The table below lists the calculated maximum zone-centre phonon frequency without LO shift and Poisson's ratio of 17 crystals that contain scandium. All values were obtained with MACE-MPA-0 in MACE.

```
crystal      structure  max. phonon at Γ, no LO shift (cm⁻¹)  Poisson's ratio
ScInSi2O7           C2                               1082.59             0.31
ScNb2AlO8           Cm                                870.60             0.33
La2ScInO6       P4/mmm                                756.15             0.29
NaScSn2O6         C2/m                                709.40             0.23
Y2ScAlO6           R-3                                679.23             0.28
YSc2Al3N6           Cm                                648.61             0.36
Sc5Al3N8         P-6m2                                637.33             0.31
ScFeBi2O6          R-3                                610.73             0.27
Y3Sc2AlN6         C2/m                                595.67             0.24
MgSc2O4            R3m                                584.46             0.32
ScIn2BiO6        P-3m1                                577.31             0.35
YScIn2N4           R3m                                527.64             0.26
Sc3Ta3Al2N2       Amm2                                456.86             0.26
ScCdSbS            R3m                                313.73             0.39
ScCoPd            Imma                                267.40             0.33
CaScSi          P4/nmm                                244.81             0.24
TmSc           WC type                                148.56             0.24
```

Within this table, the maximum zone-centre phonon frequency without LO shift and the Poisson's ratio show no clear relation to each other. The values of the maximum zone-centre phonon frequency without LO shift span from 148.56 cm⁻¹, found for TmSc, to 1082.59 cm⁻¹, found for ScInSi2O7. Y3Sc2AlN6 and MgSc2O4 have nearly the same maximum zone-centre phonon frequency without LO shift (595.67 cm⁻¹ and 584.46 cm⁻¹), but their Poisson's ratio differs clearly, at 0.24 and 0.32.